Computed density and mean nearest-neighbour distance across crystals that contain antimony

Table of density and mean nearest-neighbour distance, calculated with PET-OMat-S in UPET, covering 15 crystals that contain antimony. Mean atomic mass comes straight from the formula, not from the calculations.

```
crystal        structure  mean atomic mass (u)  density (g/cm³)  mean nearest-neighbour distance (Å)
K3SbO4             P-43n                    38             2.93                                2.217
Zn3Ga3SbAs2S3         Cm                    64             4.62                                2.422
AlCu2Sb           Pmn2_1                    69             6.77                                2.539
Ga4SbAs2P             Pm                    73             4.91                                2.471
InNi2Sb             Immm                    88             9.01                                2.756
In4SbAsP2           Pmm2                    90             5.03                                2.647
Ga4Sb3As              Cm                    90             5.24                                2.599
AlGa2InSb4           R3m                    96             5.03                                2.713
MnPd2Sb            Pm-3m                    97             9.38                                2.737
AlIn3Sb4            Pmm2                   107             5.12                                2.787
Sb3As               R-3m                   110             6.13                                2.752
InSb           rock salt                   118             6.76                                3.074
CoOsSb4             P2/m                   123             9.57                                2.578
CuAuSb            P4/nmm                   127            11.07                                2.638
BiSb           CsCl type                   165             9.26                                3.378
```

CuAuSb has the highest density, at 11.07 g/cm³. K3SbO4 has the lowest, at 2.93 g/cm³. On the whole, crystals with a higher mean atomic mass also have a higher density, though not without exception.

The trend fails for AlGa2InSb4 and AlCu2Sb. Although the mean atomic mass of AlGa2InSb4 is higher (96 u, against 69 u), its density is lower, at 5.03 g/cm³ against 6.77 g/cm³. Although its atoms are heavier, AlGa2InSb4 is less dense than AlCu2Sb because its volume per atom is larger, 31.7 Å³ compared with 16.9 Å³. Split by whether they contain gallium: 4 crystals do, with a mean density of 4.95 g/cm³, and the rest average 7.37 g/cm³. Although AlGa2InSb4 and MnPd2Sb are close in mean atomic mass, at 96 u and 97 u, their densities of 5.03 g/cm³ and 9.38 g/cm³ are well apart.